Table of basal-plane lattice thermal conductivity at 300 K, formation energy and volume per atom for crystals that contain cadmium

Using the unnamed code with r2SCAN, basal-plane lattice thermal conductivity at 300 K, formation energy and volume per atom were computed for 14 crystals that contain cadmium, and these values make up the table below.

```json
[
  {"crystal": "CdPbP2 (I-42d)", "basal-plane lattice thermal conductivity at 300 K (W/(m K))": 15.9, "formation energy (eV/atom)": 0.005, "volume per atom (Å³)": 27.1},
  {"crystal": "CdCu2GeTe4 (I-42m)", "basal-plane lattice thermal conductivity at 300 K (W/(m K))": 5.8, "formation energy (eV/atom)": -0.228, "volume per atom (Å³)": 28.7},
  {"crystal": "TlCd2AgSe4 (I-42m)", "basal-plane lattice thermal conductivity at 300 K (W/(m K))": 2.2, "formation energy (eV/atom)": -0.500, "volume per atom (Å³)": 29.1},
  {"crystal": "Cd4HgTe3Se2 (R3m)", "basal-plane lattice thermal conductivity at 300 K (W/(m K))": 1.9, "formation energy (eV/atom)": -0.545, "volume per atom (Å³)": 32.7},
  {"crystal": "Cd3Te2S (P3m1)", "basal-plane lattice thermal conductivity at 300 K (W/(m K))": 3.9, "formation energy (eV/atom)": -0.608, "volume per atom (Å³)": 31.8},
  {"crystal": "GaCd2AgSe4 (I-42m)", "basal-plane lattice thermal conductivity at 300 K (W/(m K))": 2.1, "formation energy (eV/atom)": -0.651, "volume per atom (Å³)": 26.8},
  {"crystal": "Cd5TeSeS3 (R3m)", "basal-plane lattice thermal conductivity at 300 K (W/(m K))": 4.5, "formation energy (eV/atom)": -0.731, "volume per atom (Å³)": 27.9},
  {"crystal": "Zn5Cd2Se7 (R3m)", "basal-plane lattice thermal conductivity at 300 K (W/(m K))": 6.6, "formation energy (eV/atom)": -0.799, "volume per atom (Å³)": 24.4},
  {"crystal": "MgCdTe2 (I-42d)", "basal-plane lattice thermal conductivity at 300 K (W/(m K))": 5.2, "formation energy (eV/atom)": -0.812, "volume per atom (Å³)": 34.5},
  {"crystal": "Zn3CdSe4 (P-4m2)", "basal-plane lattice thermal conductivity at 300 K (W/(m K))": 8.6, "formation energy (eV/atom)": -0.815, "volume per atom (Å³)": 24.2},
  {"crystal": "Zn3Cd3Se2S4 (P3m1)", "basal-plane lattice thermal conductivity at 300 K (W/(m K))": 8.7, "formation energy (eV/atom)": -0.846, "volume per atom (Å³)": 23.5},
  {"crystal": "Zn5CdSe2S4 (P3m1)", "basal-plane lattice thermal conductivity at 300 K (W/(m K))": 10.3, "formation energy (eV/atom)": -0.902, "volume per atom (Å³)": 21.5},
  {"crystal": "MgCdSe2 (I-42d)", "basal-plane lattice thermal conductivity at 300 K (W/(m K))": 6.0, "formation energy (eV/atom)": -1.114, "volume per atom (Å³)": 27.5},
  {"crystal": "MgCdS2 (I-42d)", "basal-plane lattice thermal conductivity at 300 K (W/(m K))": 8.1, "formation energy (eV/atom)": -1.246, "volume per atom (Å³)": 24.0}
]
```

The basal-plane lattice thermal conductivity at 300 K ranges from 1.9 W/(m K) for Cd4HgTe3Se2 up to 15.9 W/(m K) for CdPbP2. Next, set volume per atom against basal-plane lattice thermal conductivity at 300 K. On the whole, the crystals with a larger volume per atom are those with a lower basal-plane lattice thermal conductivity at 300 K.

CdPbP2 runs against this trend. Its volume per atom is larger than that of MgCdS2 (27.1 Å³ against 24.0 Å³), yet its basal-plane lattice thermal conductivity at 300 K is higher (15.9 W/(m K) against 8.1 W/(m K)). Similar volume per atom does not guarantee similar basal-plane lattice thermal conductivity at 300 K, as CdPbP2 (27.1 Å³, 15.9 W/(m K)) and MgCdSe2 (27.5 Å³, 6.0 W/(m K)) show. Consider the series MgCdS2 8.1 W/(m K), MgCdSe2 6.0 W/(m K), MgCdTe2 5.2 W/(m K). One element is replaced by the next heavier member of its group each time, and each step lowers the basal-plane lattice thermal conductivity at 300 K. Among the crystals, 5 contain tellurium. Their mean basal-plane lattice thermal conductivity at 300 K is 4.3 W/(m K), while that of the others is 7.6 W/(m K).